The density and volume per atom given below for 6 crystals of space group I4mm come from calculations with SevenNet-l3i5+D3(BJ) in SevenNet 0.13.0.

```
crystal     density (g/cm³)  volume per atom (Å³)
Ba3SrCl4F4              4.4                  22.6
Rb2TaNbO6               5.4                  16.7
KNaFeF4                 3.0                  15.2
Sn3PbO4                 7.1                  18.2
TaVO5                   4.2                  17.5
Rb2KAsCl5F              2.7                  29.1
```

At one end of the range sits Rb2KAsCl5F, whose volume per atom is 29.1 Å³, and at the other end sits KNaFeF4, with 15.2 Å³. The volume per atom does not follow the density in any evident way here. The density follows from the mean atomic mass and the volume per atom: dividing the mass in u by the volume in Å³ and multiplying by 1.6605 gives g/cm³. Taken as a group, the 3 crystals that contain oxygen average 17.5 Å³ in volume per atom, against 22.3 Å³ for all other entries.